### Defect formation energy and maximum gap near the Fermi level in point defects in crystals that contain yttrium

Listed are 13 point defects in crystals that contain yttrium with their defect formation energy and maximum gap near the Fermi level, as calculated with PBEsol in Quantum ESPRESSO.

```
crystal	crystal structure	defect	defect formation energy (eV)	max. gap near the Fermi level (eV)
NaLiY2O4	P2_1	Li-on-Na antisite, cell of 32 atoms	-0.641	4.3
Y2ScAlN4	P2/m	Al-on-Y antisite (site 2 of 2), cell of 32 atoms	1.653	0.4
YSc3InN5	Cm	Li interstitial, cell of 31 atoms	1.992	0.7
YScTa2O8	P2	Y-on-Ta antisite (site 2 of 2), cell of 24 atoms	4.395	3.9
YScAl4N6	Cm	N vacancy (site 2 of 4), cell of 35 atoms	4.691	1.8
KYSO	Pmm2	O vacancy, cell of 31 atoms	6.037	0.9
LaYNb2O8	C2	O vacancy (site 4 of 4), cell of 23 atoms	6.138	2.7
La5YO9	R3	O vacancy (site 5 of 5), cell of 29 atoms	6.528	3.1
CsYO2	P6_3/mmc	O vacancy, cell of 31 atoms	6.571	2.4
Y2Sc2InN5	C2/m	Y vacancy, cell of 29 atoms	8.907	1.3
YSc2InN4	Pmmm	Ar interstitial, cell of 33 atoms	9.079	0.8
LaYSc2O6	R3	Sc vacancy (site 1 of 2), cell of 29 atoms	11.330	3.7
YNbO4	C2/c	Y vacancy, cell of 23 atoms	14.887	2.9
```

The Li-on-Na antisite in NaLiY2O4 has the largest maximum gap near the Fermi level in the table, at 4.3 eV, and the Al-on-Y antisite in Y2ScAlN4 the smallest, at 0.4 eV. The table shows no clear relation between defect formation energy and maximum gap near the Fermi level. The maximum gap near the Fermi level averages 3.0 eV among the 8 crystals that contain oxygen and 1.0 eV among the rest. The defect formation energy of the O vacancy in KYSO (6.037 eV) is close to that of the O vacancy in LaYNb2O8 (6.138 eV), while the maximum gap near the Fermi level is 0.9 eV and 2.7 eV respectively. All defects are neutral. Their energies are given for atoms exchanged with the pure elements.